# Crystals of three elements: band gap, density, Debye temperature and mean nearest-neighbour distance

Calculated values of band gap, density, Debye temperature and mean nearest-neighbour distance are tabulated for 12 crystals of three elements. The method is LDA and the unnamed program. Calculated band gaps from LDA are, as a rule, smaller than measured gaps.

| crystal | band gap (eV) | density (g/cm³) | elastic Debye temperature (K) | mean nearest-neighbour distance (Å) |
|---|---|---|---|---|
| Li8GeO6 (P6_3cm) | 3.9 | 2.821 | 723.56 | 1.85 |
| Si2Ge3C (I-4m2) | 0.0 | 4.528 | 488.72 | 2.21 |
| Y2Te2S (P-6m2) | 0.5 | 4.833 | 195.74 | 2.84 |
| Ba4I5Cl3 (Pm) | 3.3 | 5.144 | 159.74 | 3.19 |
| Cs3TaO8 (I-42m) | 3.5 | 5.651 | 204.79 | 1.86 |
| ZnCdTe2 (P-4m2) | 0.8 | 6.031 | 194.34 | 2.65 |
| ZnCd3Te4 (P-43m) | 0.7 | 6.052 | 179.56 | 2.67 |
| V4N3O (Pm-3m) | 0.0 | 6.534 | 739.61 | 2.03 |
| AlInO3 (cubic perovskite) | 0.0 | 6.542 | 594.87 | 1.97 |
| FeRuSe4 (P2/m) | 0.3 | 7.883 | 456.10 | 2.34 |
| ZrHf3O8 (Cmmm) | 3.8 | 8.530 | 504.32 | 2.07 |
| Cr2Pd3Pt3 (Fmmm) | 0.0 | 15.117 | 377.34 | 2.69 |

Of all the entries, V4N3O has the highest Debye temperature, at 739.61 K. The lowest is that of Ba4I5Cl3, at 159.74 K. On the whole, the Debye temperature is lower where the mean nearest-neighbour distance is larger.

Si2Ge3C and Cs3TaO8 go against this: Si2Ge3C has the larger mean nearest-neighbour distance (2.21 Å against 1.86 Å), yet its Debye temperature is higher (488.72 K against 204.79 K). Crystals that contain tellurium (3 of them) have an average Debye temperature of 189.88 K, and the others one of 472.12 K.